**Calculated Debye temperature, density and bulk modulus of crystals that contain sodium**

For this exercise, 10 crystals that contain sodium were calculated with CHGNet 0.3.0 in the chgnet package, and the table gives their Debye temperature, density and bulk modulus.

```json
[
  {"crystal": "NaHf2FeO6 (Amm2)", "elastic Debye temperature (K)": 390, "density (g/cm³)": 6.31, "bulk modulus (GPa)": 132.9},
  {"crystal": "NaMgVO4 (Cmcm)", "elastic Debye temperature (K)": 474, "density (g/cm³)": 3.09, "bulk modulus (GPa)": 82.8},
  {"crystal": "K2NaScF6 (Fm-3m)", "elastic Debye temperature (K)": 324, "density (g/cm³)": 2.71, "bulk modulus (GPa)": 36.9},
  {"crystal": "K2NaInF6 (Fm-3m)", "elastic Debye temperature (K)": 288, "density (g/cm³)": 3.30, "bulk modulus (GPa)": 35.2},
  {"crystal": "Na3P (P6_3/mmc)", "elastic Debye temperature (K)": 261, "density (g/cm³)": 1.76, "bulk modulus (GPa)": 28.6},
  {"crystal": "Na3As (P6_3/mmc)", "elastic Debye temperature (K)": 175, "density (g/cm³)": 2.33, "bulk modulus (GPa)": 17.9},
  {"crystal": "KNa3H4 (Pm-3m)", "elastic Debye temperature (K)": 340, "density (g/cm³)": 1.48, "bulk modulus (GPa)": 27.2},
  {"crystal": "NaLiMg2V2O8 (Amm2)", "elastic Debye temperature (K)": 416, "density (g/cm³)": 3.07, "bulk modulus (GPa)": 72.1},
  {"crystal": "K2NaAlF6 (Fm-3m)", "elastic Debye temperature (K)": 393, "density (g/cm³)": 2.86, "bulk modulus (GPa)": 42.4},
  {"crystal": "Na2NiF6 (Fm-3m)", "elastic Debye temperature (K)": 288, "density (g/cm³)": 3.27, "bulk modulus (GPa)": 37.3}
]
```

If we order the crystals by Debye temperature, the bulk modulus mostly increases along the list as well. Not every pair follows this. Although KNa3H4 has a higher Debye temperature than Na2NiF6 (340 K against 288 K), its bulk modulus is lower (27.2 GPa against 37.3 GPa). In this set, no crystal has a bulk modulus above that of NaHf2FeO6 (132.9 GPa), and none has one below that of Na3As (17.9 GPa). If we separate the 3 crystals that contain oxygen from the rest, the mean bulk modulus is 95.9 GPa for the first group and 32.2 GPa for the second. The calculations say nothing about whether each of these crystals can be made. Some of them exist only on paper so far.